**Values of elastic constant C33, mean nearest-neighbour distance and elastic constant C12 across crystals that contain oxygen**

Below are calculated elastic constant C33, mean nearest-neighbour distance and elastic constant C12 for 9 crystals that contain oxygen. The method throughout is MACE-MPA-0, and the code is MACE.

```
crystal                 C33 (GPa)  mean nearest-neighbour distance (Å)  C12 (GPa)
Sr3NbAlO7 (I4mm)               97                                2.095      75.54
Ta2AlRuPb4O12 (I4/mmm)        245                                2.110     136.85
GaAsO3 (R3m)                  104                                1.853     105.48
Zr2HfNbO8 (I-4)               322                                2.026     132.92
MgCuO2 (R3m)                  178                                1.967     109.42
Ba2Hf3PbO9 (P4/mmm)           307                                2.264      97.19
Ti3VO6 (R3)                   279                                2.003     167.51
NaLiLu2O4 (I-4m2)             101                                2.238     117.76
GaInCu2O4 (P-3m1)             337                                1.926      83.62
```

We see no clear connection between the mean nearest-neighbour distance and the elastic constant C33 in these crystals. Of all the entries, Ba2Hf3PbO9 has the largest mean nearest-neighbour distance, at 2.264 Å, and GaAsO3 has the smallest, at 1.853 Å.